Scope: 9 films that contain germanium. Quantities: mean nearest-neighbour distance, density of states near the Fermi level and surface energy. All were calculated with PBEsol in VASP.

\begin{tabular}{lrrrrr}
\hline
crystal & crystal structure & film & mean nearest-neighbour distance (Å) & DOS within 0.2 eV of the Fermi level (states/eV per atom) & surface energy (J/m²) \\
\hline
LaCuGe(11-20) & P6\_3/mmc & 6.4 Å & 2.62 & 0.86 & 1.4 \\
WMoSi2Ge2(110) & C2/m & 12.0 Å & 2.58 & 0.46 & 2.1 \\
LiPd2Ge(110) & Heusler & 10.6 Å & 2.54 & 0.44 & 1.0 \\
Ti2SiGe(010) & P-6m2 & 5.2 Å & 2.51 & 0.93 & 1.8 \\
SrNi2Ge2(101) & I4/mmm & 11.5 Å & 2.45 & 0.67 & 1.2 \\
Pt2SiGe(100) & Pmma & 4.9 Å & 2.44 & 0.18 & 0.8 \\
NiPdGe(100) & P4/nmm & 9.0 Å & 2.38 & 0.33 & 1.8 \\
Ge4SnC(11-20) & P3m1 & 7.7 Å & 2.26 & 0.33 & 0.5 \\
Si3GeC2(11-20) & P3m1 & 9.8 Å & 1.93 & 0.08 & 0.8 \\
\hline
\end{tabular}

Crystals with a higher density of states near the Fermi level mostly have a larger mean nearest-neighbour distance as well. An exception: Ti2SiGe(010) has a higher density of states near the Fermi level than WMoSi2Ge2(110) (0.93 states/eV per atom, 0.46 states/eV per atom), but a smaller mean nearest-neighbour distance (2.51 Å, 2.58 Å). Ti2SiGe(010) has the highest density of states near the Fermi level in the table, at 0.93 states/eV per atom. Si3GeC2(11-20) has the lowest, at 0.08 states/eV per atom.